Crystals that contain germanium: density, maximum zone-centre phonon frequency without LO shift and minimum optical phonon frequency

Here we compare density, maximum zone-centre phonon frequency without LO shift and minimum optical phonon frequency for 8 crystals that contain germanium. The values come from calculations with LDA, run in VASP 6.6.1.

| crystal | density (g/cm³) | max. phonon at Γ, no LO shift (cm⁻¹) | min. optical phonon at Γ (cm⁻¹) |
|---|---|---|---|
| Si5Ge (I-4m2) | 2.91 | 498 | 108 |
| Si3Ge (P2/m) | 3.20 | 497 | 77 |
| Si5Ge3 (Amm2) | 3.61 | 483 | 77 |
| Si2Ge (I-4m2) | 3.45 | 481 | 94 |
| Co4Si3Ge (R3) | 7.63 | 434 | 187 |
| SiGe5 (P-3m1) | 4.91 | 388 | 40 |
| MoSiGe (I4mm) | 7.85 | 364 | 204 |
| GeSeS (P3m1) | 5.06 | 352 | 141 |

As a rule, a higher maximum zone-centre phonon frequency without LO shift goes with a lower density. Some crystals may not follow it. Take Si5Ge3 and Si2Ge. Si5Ge3 has the higher maximum zone-centre phonon frequency without LO shift, 483 cm⁻¹ against 481 cm⁻¹. But its density is higher, 3.61 g/cm³ against 3.45 g/cm³. Compare the two ends. MoSiGe shows the highest density, 7.85 g/cm³. Si5Ge shows the lowest density, 2.91 g/cm³.